The table below lists the ionisation energy and mean nearest-neighbour distance of 6 single layers, calculated with r2SCAN in VASP 6.6.1.

```
crystal   ionisation energy (eV)  mean nearest-neighbour distance (Å)
ScAlCl6                      8.4                                2.352
CdGeI6                       6.4                                2.798
Pt3Se4S2                     6.0                                2.442
GeSnS3                       6.0                                2.290
VReS4                        5.8                                2.347
AuBr                         5.6                                2.478
```

Within this table, knowing the mean nearest-neighbour distance of a crystal tells one little about its ionisation energy. Of the crystals listed, 3 contain sulfur. Their mean ionisation energy is 5.9 eV, while the others have a mean of 6.8 eV. For ScAlCl6 the mean nearest-neighbour distance is 2.352 Å, and for VReS4 it is 2.347 Å, so the two are close. Their ionisation energies, however, are 8.4 eV and 5.8 eV.